How crystals of space group P3m1 compare in density and mean nearest-neighbour distance

The density and mean nearest-neighbour distance of 12 crystals of space group P3m1 fill the table below. None of these numbers is measured. VASP 6.6.1 computes them all with r2SCAN.

```
crystal      density (g/cm³)  mean nearest-neighbour distance (Å)
Si3Sn                    3.6                                 2.42
Zr3Hf2TaN6              10.7                                 2.25
TaNb3Si2C6               6.3                                 2.00
InAlN2                   5.4                                 1.95
TaCrWN3                 12.5                                 2.12
ZnSiP2                   3.4                                 2.25
CdPbS2                   5.3                                 2.62
Ge3Sn2Pb3                6.8                                 2.73
ReWMoSe9                 5.3                                 2.29
Al3BN4                   3.3                                 1.76
Ca8MgCdSe10              3.4                                 2.84
TaNb3Ni8                10.2                                 2.48
```

TaCrWN3 has the highest density in the table, 12.5 g/cm³, while Al3BN4 has the lowest, 3.3 g/cm³. The mean nearest-neighbour distance and the density show no clear relation in this table. The mean nearest-neighbour distance barely separates Zr3Hf2TaN6 (2.25 Å) from ReWMoSe9 (2.29 Å). The density does, with 10.7 g/cm³ against 5.3 g/cm³. The mean density reaches 9.9 g/cm³ in the 4 crystals that contain tantalum and 4.6 g/cm³ in the remaining crystals.